Table of effective electron mass and density for crystals that contain germanium

The following table holds calculated effective electron mass and density for 15 crystals that contain germanium. The calculations used rev-vdW-DF2 and were run in VASP 6.6.1.

<table>
<tr><th>crystal</th><th>structure</th><th>electron mass (mₑ)</th><th>density (g/cm³)</th></tr>
<tr><td>CuGeH12N2O6</td><td>P-1</td><td>2.92</td><td>2.9</td></tr>
<tr><td>CdGe2Br6</td><td>P-3m1</td><td>0.34</td><td>4.6</td></tr>
<tr><td>Ge3Sb2O9</td><td>P6_3/m</td><td>1.01</td><td>4.8</td></tr>
<tr><td>GeSnI2Br2</td><td>R3m</td><td>0.36</td><td>4.8</td></tr>
<tr><td>Ge3SnI8</td><td>P3m1</td><td>0.30</td><td>5.1</td></tr>
<tr><td>Ge4Se3S</td><td>P-1</td><td>0.24</td><td>5.1</td></tr>
<tr><td>Ge7SnSe6S2</td><td>Pm</td><td>0.24</td><td>5.2</td></tr>
<tr><td>Ge2Sn2TeSeS2</td><td>Pm</td><td>0.48</td><td>5.2</td></tr>
<tr><td>AlGe2SbSe5</td><td>P3m1</td><td>0.24</td><td>5.4</td></tr>
<tr><td>Ge3SnSe4</td><td>Pm</td><td>0.23</td><td>5.5</td></tr>
<tr><td>GeSnO2</td><td>Aem2</td><td>0.43</td><td>5.6</td></tr>
<tr><td>Ge4Sn4Te2Se5S</td><td>Pm</td><td>0.27</td><td>5.7</td></tr>
<tr><td>GeSnO2</td><td>P4/nmm</td><td>0.29</td><td>5.8</td></tr>
<tr><td>GeBiSbTe4</td><td>P2/m</td><td>0.12</td><td>6.8</td></tr>
<tr><td>Ge2Bi3SbTe8</td><td>Pm</td><td>0.12</td><td>7.1</td></tr>
</table>

On the whole, a higher density goes with a smaller effective electron mass. The tendency does not hold for GeSnO2 (Aem2) and Ge4Se3S. Although GeSnO2 (Aem2) has a higher density (5.6 g/cm³, compared with 5.1 g/cm³), its effective electron mass is larger: 0.43 mₑ against 0.24 mₑ. With 7.1 g/cm³, Ge2Bi3SbTe8 has the highest density of all, while the density of CuGeH12N2O6, 2.9 g/cm³, is the lowest in the table.